**Band gaps of crystals that contain boron**

Calculated with QSGW in VASP 6.6.1: band gaps of 6 crystals that contain boron. Before these calculations, all structures had been relaxed with HSE06. Mean atomic mass is a property of the formula, not a result of these runs.

| crystal | structure | mean atomic mass (u) | band gap (eV) |
|---|---|---|---|
| InBN2 | R3m | 38 | 2.482 |
| ScBN2 | R3m | 21 | 4.207 |
| B2AsP | P-4m2 | 32 | 1.873 |
| AlBN2 | R3m | 16 | 5.415 |
| GaBN2 | R3m | 27 | 4.809 |
| AlB3As2P2 | Fmm2 | 34 | 1.471 |

Of all entries, AlBN2 shows the largest band gap (5.415 eV) and AlB3As2P2 the smallest (1.471 eV). As a rule, where the band gap is larger, the mean atomic mass is lower. The tendency does not always hold. For InBN2, the band gap is larger than for B2AsP (2.482 eV against 1.873 eV), and still its mean atomic mass is higher (38 u against 32 u). AlBN2 5.415 eV, GaBN2 4.809 eV, InBN2 2.482 eV. Down the group, the band gap falls at each step.